Using VASP and PBEsol, we calculated the work function, mean nearest-neighbour distance and surface energy of 21 films with (110) faces, and the table that follows lists them for each crystal.

\begin{tabular}{lrrrrr}
\hline
crystal & crystal structure & film & work function (eV) & mean nearest-neighbour distance (Å) & surface energy (J/m²) \\
\hline
Hf2TiC2O(110) & I4/mmm & 4.5 Å & 2.81 & 2.14 & 1.723 \\
YN(110) & rock salt & 5.1 Å & 2.85 & 2.35 & 2.693 \\
Na3Bi(110) & Fm-3m & 10.7 Å & 3.29 & 3.19 & 0.360 \\
CaLi4N2(110) & I4\_1/amd & 6.6 Å & 3.32 & 1.95 & 1.646 \\
HfN(110) & rock salt & 9.6 Å & 3.56 & 2.18 & 2.980 \\
TiTaNbC3(110) & I4mm & 6.6 Å & 3.63 & 2.12 & 1.721 \\
ZrCd2(110) & I4/mmm & 6.6 Å & 3.98 & 2.99 & 1.333 \\
In4Au(110) & Ccce & 8.5 Å & 4.03 & 2.81 & 0.622 \\
LuZnInNi(110) & F-43m & 9.1 Å & 4.06 & 2.67 & 1.249 \\
PdSn4(110) & Ccce & 8.6 Å & 4.26 & 2.69 & 0.667 \\
AlCuRu(110) & half-Heusler & 4.0 Å & 4.34 & 2.42 & 1.454 \\
Hf2ZnRe(110) & Heusler & 6.9 Å & 4.42 & 2.75 & 2.099 \\
TiMo(110) & CsCl type & 4.4 Å & 4.55 & 2.55 & 2.395 \\
Ti2AlRu(110) & P4/mmm & 6.6 Å & 4.58 & 2.61 & 2.045 \\
Ni4W(110) & I4/m & 12.0 Å & 4.60 & 2.47 & 2.970 \\
SnAs(110) & rock salt & 10.1 Å & 4.61 & 2.79 & 0.699 \\
WSiGe(110) & P4/mmm & 4.6 Å & 4.69 & 2.57 & 2.073 \\
TaReTe2S2(110) & Imm2 & 15.3 Å & 4.70 & 2.48 & 0.590 \\
AlGaCo2(110) & P4/mmm & 6.0 Å & 4.91 & 2.41 & 2.102 \\
BeCo2Si(110) & Heusler & 3.8 Å & 5.02 & 2.25 & 2.789 \\
NiPtSi(110) & half-Heusler & 7.7 Å & 5.07 & 2.34 & 1.773 \\
\hline
\end{tabular}

A plot of the surface energy against the work function would show the points scattered without a clear trend. With work functions of 4.61 eV and 4.69 eV, SnAs(110) and WSiGe(110) are practically alike in this respect, but their surface energies of 0.699 J/m² and 2.073 J/m² are clearly apart.